### Crystals that contain sulfur, with calculated mean nearest-neighbour distance and formation energy

Listed below are 12 crystals that contain sulfur with their mean nearest-neighbour distance and formation energy, as calculated with LDA in VASP. The column of mean atomic masses was obtained from the formulas, not from the calculations.

```
crystal,structure,mean nearest-neighbour distance (Å),formation energy (eV/atom),mean atomic mass (u)
ZrSeS,P3m1,2.576,-1.508,67.4
Sc2GeS4,I-4m2,2.519,-1.508,41.5
Zr2HfS6,P-3m1,2.517,-1.494,61.5
ZrHf2TeSeS4,Cm,2.558,-1.481,87.0
HfTeS,P3m1,2.619,-1.250,112.7
Al3GaS6,R3,2.356,-1.081,34.3
CaCo2S4,spinel,2.302,-0.882,40.9
In2S3,R-3c,2.538,-0.668,65.2
AgGaS2,I-42d,2.320,-0.587,60.4
CoS,NiAs type,2.269,-0.564,45.5
ReMoSe3S,P3m1,2.461,-0.502,91.9
GeBiSb3S7,P3m1,2.684,-0.361,72.6
```

No clear relation between the mean nearest-neighbour distance and the formation energy appeared in this table. A mean formation energy of −1.494 eV/atom was found for the 3 crystals that contain zirconium, compared with −0.823 eV/atom for the remainder.